The table gives calculated values for 11 films that contain oxygen. It shows the electron affinity, minimum direct gap and ionisation energy. We used PBE in CP2K for all of them. Before these calculations, the structures had been relaxed with a different method, PBEsol.

| crystal | crystal structure | film | electron affinity (eV) | minimum direct gap (eV) | ionisation energy (eV) |
|---|---|---|---|---|---|
| LaYO3(11-20) | P3m1 | 7.6 Å | 1.22 | 3.16 | 4.12 |
| MgZr2O5(001) | Cmcm | 10.4 Å | 1.51 | 4.01 | 5.39 |
| HfO2(001) | rutile | 6.4 Å | 2.16 | 4.33 | 6.46 |
| Al2SiO5(001) | Cmcm | 4.5 Å | 2.34 | 2.88 | 5.14 |
| Sr2HfSnO6(100) | I4/m | 5.7 Å | 2.43 | 3.13 | 5.43 |
| Y2TeO6(10-11) | R-3 | 9.8 Å | 3.12 | 2.88 | 5.94 |
| MgZnO2(010) | Cm | 4.9 Å | 3.42 | 2.19 | 5.61 |
| Li2TaNbO6(11-20) | R-3 | 7.7 Å | 4.27 | 2.82 | 7.05 |
| TaNO(001) | C2/m | 12.8 Å | 4.37 | 1.88 | 6.09 |
| Ge2N2O(010) | Cc | 5.4 Å | 4.45 | 2.71 | 6.89 |
| NbNO(001) | P2_1/c | 7.6 Å | 5.12 | 1.68 | 6.79 |

The electron affinity and the minimum direct gap tend to move in opposite directions. A crystal with a larger electron affinity usually has a smaller minimum direct gap. HfO2(001) does not fit the trend when compared with LaYO3(11-20). It has the larger electron affinity of the two (2.16 eV and 1.22 eV). However, its minimum direct gap is larger (4.33 eV and 3.16 eV).